Oxygen-doped crystals that contain nitrogen and their distance to the site's neighbours and maximum gap near the Fermi level

Calculations with r2SCAN in the unnamed code gave the distance to the site's neighbours and maximum gap near the Fermi level of 12 oxygen-doped crystals that contain nitrogen. The table shows the results.

```
crystal    crystal structure                     defect  mean distance to neighbours (Å)  max. gap near the Fermi level (eV)
MgZnSi2N4                 Pc  O-doped, cell of 32 atoms                            1.723                               3.416
LiGe2N3               Cmc2_1  O-doped, cell of 36 atoms                            1.869                               3.027
GaAlN2                  P3m1  O-doped, cell of 48 atoms                            1.969                               2.864
Ga3AlN4                 P3m1  O-doped, cell of 32 atoms                            2.005                               2.408
Si2GeN4                 Imma  O-doped, cell of 28 atoms                            2.019                               2.340
YAl2N3                P2_1/m  O-doped, cell of 24 atoms                            2.277                               1.959
Al2InN3                   Cm  O-doped, cell of 36 atoms                            2.011                               1.886
AlGa4InN6                 Cm  O-doped, cell of 36 atoms                            2.030                               1.851
SrN6                    Fddd  O-doped, cell of 42 atoms                            1.315                               1.808
Mg3N2               P6_3/mmc  O-doped, cell of 70 atoms                            2.283                               1.711
Y3AlN4                  R-3m  O-doped, cell of 32 atoms                            2.429                               0.790
LaY4N5                  R-3m  O-doped, cell of 30 atoms                            2.507                               0.619
```

The maximum gap near the Fermi level and the distance to the site's neighbours tend to move in opposite directions. A larger maximum gap near the Fermi level usually goes with a smaller distance to the site's neighbours. O-doped Ga3AlN4 and O-doped SrN6 go against this trend. O-doped Ga3AlN4 has the larger maximum gap near the Fermi level of the two, 2.408 eV against 1.808 eV. Yet its distance to the site's neighbours is larger: 2.005 Å against 1.315 Å. We can split the table in two. The 3 crystals that contain yttrium average 2.404 Å in distance to the site's neighbours. The others average 1.914 Å.